**Table of volume per atom and density for crystals of two elements**

The table below lists the volume per atom and density of 15 crystals of two elements, as calculated with revPBE+D4 in VASP 6.6.1. Mean atomic masses were derived from the formulas and are not outputs of the calculations.

```
crystal    structure  volume per atom (Å³)  density (g/cm³)  mean atomic mass (u)
SnSe2      CdI2 type                  25.0              6.1                    92
SnO2            Pa-3                  11.3              7.4                    50
TiSe2      CdI2 type                  20.7              5.5                    69
MoS2             R3m                  16.7              5.3                    53
PbS        rock salt                  26.2              7.6                   120
AlN        rock salt                   8.1              4.2                    20
BN          wurtzite                   5.8              3.5                    12
PbSe       rock salt                  28.9              8.2                   143
Au2Pb    cubic Laves                  21.3             15.6                   200
PbS             Cmcm                  25.5              7.8                   120
ScAl3     Cu3Au type                  16.6              3.1                    31
PtSe2      CdI2 type                  19.3             10.1                   118
RhH      zinc blende                   8.4             10.2                    52
InP      zinc blende                  25.4              4.8                    73
EuS        rock salt                  24.1              6.3                    92
```

A broad positive relation between mean atomic mass and volume per atom is observed: a higher mean atomic mass mostly goes with a larger volume per atom. This does not hold for Au2Pb compared with InP. With a higher mean atomic mass, 200 u versus 73 u, Au2Pb nonetheless has a smaller volume per atom, 21.3 Å³ versus 25.4 Å³. The mean volume per atom is 25.5 Å³ among the 4 crystals that contain lead and 16.5 Å³ among those that do not. The volumes per atom range from 5.8 Å³ for BN to 28.9 Å³ for PbSe.